The values in this table are calculated density of states near the Fermi level and maximum atomic spin moment for 7 crystals of space group Pmm2, obtained with PBEsol as implemented in Quantum ESPRESSO 7.5. All calculations use crystal structures relaxed previously with PBE.

```json
[
  {"crystal": "RbTiSeO", "DOS within 0.2 eV of the Fermi level (states/eV per atom)": 0.493, "max. spin moment of an atom (μB)": 0.57},
  {"crystal": "NiCu2Pt", "DOS within 0.2 eV of the Fermi level (states/eV per atom)": 1.019, "max. spin moment of an atom (μB)": 0.25},
  {"crystal": "Co2NiAg", "DOS within 0.2 eV of the Fermi level (states/eV per atom)": 1.202, "max. spin moment of an atom (μB)": 1.87},
  {"crystal": "Ba2NbFeO6", "DOS within 0.2 eV of the Fermi level (states/eV per atom)": 0.221, "max. spin moment of an atom (μB)": 3.41},
  {"crystal": "Fe2Ni3Pd2Ru", "DOS within 0.2 eV of the Fermi level (states/eV per atom)": 1.061, "max. spin moment of an atom (μB)": 3.08},
  {"crystal": "Fe3Ni5", "DOS within 0.2 eV of the Fermi level (states/eV per atom)": 1.001, "max. spin moment of an atom (μB)": 2.70},
  {"crystal": "Co5Ru3", "DOS within 0.2 eV of the Fermi level (states/eV per atom)": 1.144, "max. spin moment of an atom (μB)": 1.72}
]
```

The largest maximum atomic spin moment in the table belongs to Ba2NbFeO6, at 3.41 μB, and the smallest to NiCu2Pt, at 0.25 μB. No clear connection between the density of states near the Fermi level and the maximum atomic spin moment appears in these data. The mean maximum atomic spin moment is 3.06 μB for the 3 crystals that contain iron and 1.10 μB for the others.